Results for crystals that contain cadmium: formation energy and band gap

For 12 crystals that contain cadmium, the table lists formation energy and band gap. These are calculated values, obtained with optB88-vdW in CP2K. The mean atomic masses come straight from the chemical formulae rather than from the calculations.

\begin{tabular}{lrrr}
\hline
crystal & formation energy (eV/atom) & band gap (eV) & mean atomic mass (u) \\
\hline
Cd3As2 (Pn-3m) & 0.0885 & 0.00 & 97 \\
LaCd2Ru2B (P4/mmm) & -0.1267 & 0.00 & 96 \\
Cd3Pt2Sn (R3m) & -0.2597 & 0.00 & 141 \\
Ca3Tl2Cd (P-3m1) & -0.4755 & 0.00 & 107 \\
ZnCdSeS (P-6m2) & -0.5138 & 0.94 & 72 \\
ZnCdAsCl (P3m1) & -0.5335 & 0.00 & 72 \\
ZnCdTeSe (R3m) & -0.5513 & 0.53 & 96 \\
CdPbS2 (P4/mmm) & -0.6574 & 0.00 & 96 \\
Na2Cd3Se4 (P-43m) & -0.7351 & 0.80 & 78 \\
ZnCd3SeS3 (Cm) & -0.7721 & 0.82 & 72 \\
Zn3CdSeS3 (P3m1) & -0.8520 & 1.16 & 60 \\
Y2CdS4 (spinel) & -1.9450 & 1.11 & 60 \\
\hline
\end{tabular}

Broadly, the higher the formation energy, the higher the mean atomic mass, though the rule is not strict. ZnCdSeS goes against this: its formation energy is higher than that of CdPbS2 (-0.5138 eV/atom against -0.6574 eV/atom), yet its mean atomic mass is lower (72 u against 96 u). Cd3As2 has the highest formation energy in the table, at 0.0885 eV/atom, and Y2CdS4 the lowest, at -1.9450 eV/atom.